Films with (11-20) faces: mean nearest-neighbour distance and electron affinity

The table lists the mean nearest-neighbour distance and electron affinity of 10 films with (11-20) faces, as calculated with r2SCAN in the unnamed code.

```
crystal           crystal structure                   film  mean nearest-neighbour distance (Å)  electron affinity (eV)
NaNbO3(11-20)                   R3c                  5.5 Å                                 1.97                     2.3
YAlO3(11-20)                   R-3c                  8.0 Å                                 1.93                     2.1
MnNiF6(11-20)                   R-3                 12.4 Å                                 1.81                     8.2
Ga4Sb2AsP(11-20)                  –  8 Å, P at the surface                                 2.45                     3.9
LiTaO3(11-20)                   R3c                  7.8 Å                                 1.90                     3.7
Y2ScAlO6(11-20)               P-6m2                  5.3 Å                                 1.96                     1.6
Al4PN3(11-20)                  P3m1                  8.2 Å                                 1.90                     3.2
ZnCdSe2(11-20)                  R3m                  6.2 Å                                 2.46                     3.8
NaBiS2(11-20)                  R-3m                  8.1 Å                                 2.62                     2.8
YAlInN3(11-20)                 P3m1                  8.1 Å                                 2.04                     2.8
```

Of all crystals in the table, Y2ScAlO6(11-20) has the smallest electron affinity (1.6 eV) and MnNiF6(11-20) the largest (8.2 eV). In this table, mean nearest-neighbour distance and electron affinity do not appear to be related in any clear way. The mean electron affinity is 2.2 eV for the 3 crystals that contain yttrium and 4.0 eV for all others.